The table below lists the density of states near the Fermi level and change in volume per atom of 13 point defects in crystals that contain nickel, calculated with r2SCAN+rVV10 in the unnamed plane-wave code.

| crystal | crystal structure | defect | DOS within 0.4 eV of the Fermi level (states/eV per atom) | change in volume (%) |
|---|---|---|---|---|
| AlNi | CsCl type | Cu-doped, cell of 32 atoms | 0.46 | -0.59 |
| MnNi | CsCl type | Fe-doped, cell of 32 atoms | 0.58 | -0.36 |
| Ni4CuAuSn2 | R-3m | 6.25% Co | 0.55 | -0.11 |
| NiPt3SiGe3 | Pm | 8.33% Pd | 0.29 | -0.01 |
| Al4CoNi3 | P4/mmm | Fe-doped, cell of 64 atoms | 0.39 | 0.04 |
| Fe4Co3Ni | Im-3m | Mn-doped, cell of 32 atoms | 0.56 | 0.25 |
| HfNi2Si2 | I4/mmm | 10% Cu | 0.47 | 0.44 |
| Ti2Al2NiCu2Ir | P-4m2 | Zn-doped, cell of 32 atoms | 0.51 | 0.47 |
| Ni2B | I4/mcm | N-doped, cell of 24 atoms | 0.62 | 0.56 |
| SrNi2Ge | P6_3/mmc | Ag-doped, cell of 32 atoms | 0.56 | 1.48 |
| Al3CoNi2 | P-3m1 | Sn-doped, cell of 36 atoms | 0.56 | 1.77 |
| Ti5Ni4P4 | I4/m | Pt-doped, cell of 26 atoms | 0.63 | 2.01 |
| NiB | Cmcm | 25% Cu | 0.34 | 2.95 |

Of the crystals in the table, Pt-doped Ti5Ni4P4 has the highest density of states near the Fermi level (0.63 states/eV per atom) and NiPt3SiGe3 with 8.33% Pd the lowest (0.29 states/eV per atom). Within this set, the change in volume per atom shows no evident dependence on the density of states near the Fermi level. For Ni4CuAuSn2 with 6.25% Co and Sn-doped Al3CoNi2 the density of states near the Fermi level is 0.55 states/eV per atom and 0.56 states/eV per atom, nearly equal, whereas the change in volume per atom is clearly different, -0.11 % and 1.77 %.